Listed here are 17 arsenic-doped crystals together with their change in volume per atom, distance to the site's neighbours and substitution energy. All values were obtained from PET-MAD-S 1.6 calculations carried out in UPET.

```
crystal     crystal structure                                                                 defect  change in volume (%)  mean distance to neighbours (Å)  substitution energy (eV)
BN                   wurtzite                                             As-doped, cell of 72 atoms                  2.16                           1.7389                     7.396
InAlN2                     Cm                                             As-doped, cell of 32 atoms                  4.54                           2.3747                     3.088
LiPF6                     R-3                                             As-doped, cell of 32 atoms                  1.84                           1.7395                     3.009
Zr2SN2                   C2/m  As-doped, +2.4% biaxial strain in the (11-20) plane, cell of 35 atoms                  0.36                           3.2267                     2.604
MgSe                rock salt                                             As-doped, cell of 32 atoms                  0.31                           2.6722                     2.587
Pb2SeS                   Pmmn                                             As-doped, cell of 32 atoms                 −0.34                           2.9980                     1.376
Pd2Si                   P-62m                                             As-doped, cell of 27 atoms                  1.10                           2.6432                     0.778
GaIn3GeTe5               Imm2                                             As-doped, cell of 30 atoms                 −1.67                           2.7954                     0.451
Ge3Sn                     R3m                                             As-doped, cell of 28 atoms                  0.47                           2.6230                    −0.047
SrAuSi3                  I4mm                                             As-doped, cell of 25 atoms                  1.44                           2.6790                    −0.061
YAl2Ge2                 P-3m1                                             As-doped, cell of 30 atoms                 −0.04                           2.5792                    −0.210
La4BiSb                  I4mm                                             As-doped, cell of 30 atoms                 −1.21                           3.2978                    −0.243
Sr3LaSi8                  R32                                             As-doped, cell of 24 atoms                  1.45                           2.5419                    −0.274
Si2GeC                 P6_3mc                                             As-doped, cell of 32 atoms                  5.25                           2.3831                    −0.313
HfTiNi2Sn2             Pmn2_1                                             As-doped, cell of 24 atoms                 −1.61                           2.7844                    −0.380
Ti2CuSb3                P-4m2                                             As-doped, cell of 24 atoms                 −1.47                           2.7288                    −0.487
LaCuSi               P6_3/mmc                                             As-doped, cell of 24 atoms                  0.14                           2.5260                    −1.407
```

At 5.25 %, As-doped Si2GeC has the largest change in volume per atom in the table, and As-doped GaIn3GeTe5, at −1.67 %, has the smallest. A larger distance to the site's neighbours tends to go with a smaller change in volume per atom, although the relation is not strict. The tendency does not hold for As-doped SrAuSi3 and As-doped LaCuSi: As-doped SrAuSi3 has the larger distance to the site's neighbours of the two, 2.6790 Å against 2.5260 Å, but its change in volume per atom, 1.44 %, is larger than that of As-doped LaCuSi, 0.14 %. The 3 crystals that contain nitrogen have a mean change in volume per atom of 2.35 %, compared with 0.40 % for the rest. The change in volume per atom of As-doped SrAuSi3 is 1.44 %, that of As-doped Ti2CuSb3 is −1.47 %, even though their distance to the site's neighbours is nearly identical (2.6790 Å and 2.7288 Å). All defects considered are neutral. Their energies are given for atoms exchanged with the pure elements.